## A table of volume per atom and density for crystals of space group Pmn2_1 that contain antimony

We calculated the volume per atom and density of 13 crystals of space group Pmn2_1 that contain antimony with PET-OMat-S. The calculations used UPET. The table gives the results. The column for mean atomic mass is derived from the formula rather than calculated.

| crystal | volume per atom (Å³) | density (g/cm³) | mean atomic mass (u) |
|---|---|---|---|
| GaAlSb2 | 30.14 | 4.69 | 85.1 |
| AlGaInSbAs2 | 27.69 | 4.83 | 80.5 |
| Ga2SbAs | 26.78 | 5.21 | 84.0 |
| Al2SbAs | 26.68 | 3.90 | 62.7 |
| AlSbAsP | 25.99 | 4.07 | 63.7 |
| InCoAgSb | 20.26 | 8.27 | 100.8 |
| Mg2Cu2SnSb | 20.12 | 5.73 | 69.4 |
| IrSbS | 19.70 | 9.72 | 115.3 |
| GaPt2Sb | 18.43 | 13.10 | 145.4 |
| CuAg2Sb | 18.31 | 9.09 | 100.3 |
| AlCoAgSb | 17.24 | 7.60 | 78.9 |
| GaNi2Sb | 15.41 | 8.32 | 77.2 |
| AlNi2Sb | 14.82 | 7.46 | 66.5 |

A trend links the two properties. When the density is higher, the volume per atom is usually smaller. Compare IrSbS with AlNi2Sb. The density of IrSbS is higher, at 9.72 g/cm³ against 7.46 g/cm³. But its volume per atom is larger, at 19.70 Å³ against 14.82 Å³.

IrSbS has more volume per atom than AlNi2Sb, yet a higher density. Its mean atomic mass of 115.3 u, against 66.5 u for AlNi2Sb, accounts for this. The mean volume per atom is 26.79 Å³ among the 4 crystals that contain arsenic and 19.38 Å³ among the remaining ones. The volume per atom ranges from 14.82 Å³ for AlNi2Sb to 30.14 Å³ for GaAlSb2.